This table covers 7 magnesium-doped crystals that contain antimony. Their distance to the site's neighbours, substitution energy and change in volume per atom were obtained from calculations with PBE in the unnamed plane-wave code.

| crystal | crystal structure | defect | mean distance to neighbours (Å) | substitution energy (eV) | change in volume (%) |
|---|---|---|---|---|---|
| Ga4In2Sb5P | Pm | Mg-doped, cell of 24 atoms | 2.755 | 0.0 | -0.930 |
| Al4In4Sb3AsP4 | R3m | Mg-doped, cell of 32 atoms | 2.605 | -0.1 | -0.417 |
| AlGa2In5Sb8 | Amm2 | Mg-doped, cell of 32 atoms | 2.814 | 0.1 | 0.631 |
| GaIn2Sb2As | Cm | Mg-doped, cell of 36 atoms | 2.749 | 0.2 | 0.670 |
| Al2Ga4InSb7 | Cm | Mg-doped, cell of 28 atoms | 2.795 | 0.2 | 0.796 |
| InCoCuSb | Pmn2_1 | Mg-doped, cell of 32 atoms | 2.692 | 0.0 | -0.325 |
| Al2InSb3 | Cm | Mg-doped, cell of 24 atoms | 2.796 | 0.2 | 0.949 |

On the whole, the change in volume per atom increases with the substitution energy, though the trend admits exceptions. Take Mg-doped Ga4In2Sb5P and Mg-doped Al4In4Sb3AsP4. The substitution energy of Mg-doped Ga4In2Sb5P is higher, 0.0 eV against -0.1 eV, but its change in volume per atom, -0.930 %, is smaller than that of Mg-doped Al4In4Sb3AsP4, -0.417 %. The change in volume per atom ranges from -0.930 % for Mg-doped Ga4In2Sb5P to 0.949 % for Mg-doped Al2InSb3.

The defects are neutral, and their energies refer to atoms exchanged with the pure elements.